## Substitution energy, change in volume per atom and distance to the site's neighbours for a set of bismuth-doped crystals

The table lists the substitution energy, change in volume per atom and distance to the site's neighbours of 9 bismuth-doped crystals, calculated with PBE in Quantum ESPRESSO.

```
crystal	crystal structure	defect	substitution energy (eV)	change in volume (%)	mean distance to neighbours (Å)
La3Sn	Cu3Au type	Bi-doped, cell of 32 atoms	-0.119	0.259	3.60
Sn5C3	P-43m	Bi-doped, cell of 32 atoms	0.123	0.627	2.74
MgMn2Te3	P-3m1	Bi-doped, cell of 36 atoms	0.901	2.316	3.19
Si8GeSn	R3m	Bi-doped, cell of 40 atoms	1.050	0.285	2.66
Cd2HgTe2S	P3m1	Bi-doped, cell of 24 atoms	1.106	0.216	2.87
Cd2TeSe	P3m1	Bi-doped, cell of 36 atoms	1.826	0.389	2.88
ZrMnO3	R3c	Bi-doped, cell of 40 atoms	3.368	2.537	2.40
LaZnPO	P4/nmm	Bi-doped, −2.4% biaxial strain in the (001) plane, cell of 32 atoms	3.943	2.445	2.83
HfTi2NbN4	P3m1	Bi-doped, cell of 32 atoms	8.114	4.226	2.37
```

The substitution energy ranges from -0.119 eV for Bi-doped La3Sn to 8.114 eV for Bi-doped HfTi2NbN4. The change in volume per atom mostly follows the substitution energy: crystals with a higher substitution energy generally show a larger change in volume per atom. The trend does not hold for Bi-doped Cd2HgTe2S and Bi-doped Sn5C3. Although Bi-doped Cd2HgTe2S has the higher substitution energy, 1.106 eV compared with 0.123 eV, its change in volume per atom of 0.216 % is smaller than that of Bi-doped Sn5C3, 0.627 %. Another case is Bi-doped Cd2TeSe against Bi-doped MgMn2Te3. With 1.826 eV, Bi-doped Cd2TeSe has a higher substitution energy than Bi-doped MgMn2Te3, which has 0.901 eV. Even so, the change in volume per atom of Bi-doped Cd2TeSe, 0.389 %, is smaller than that of Bi-doped MgMn2Te3, 2.316 %.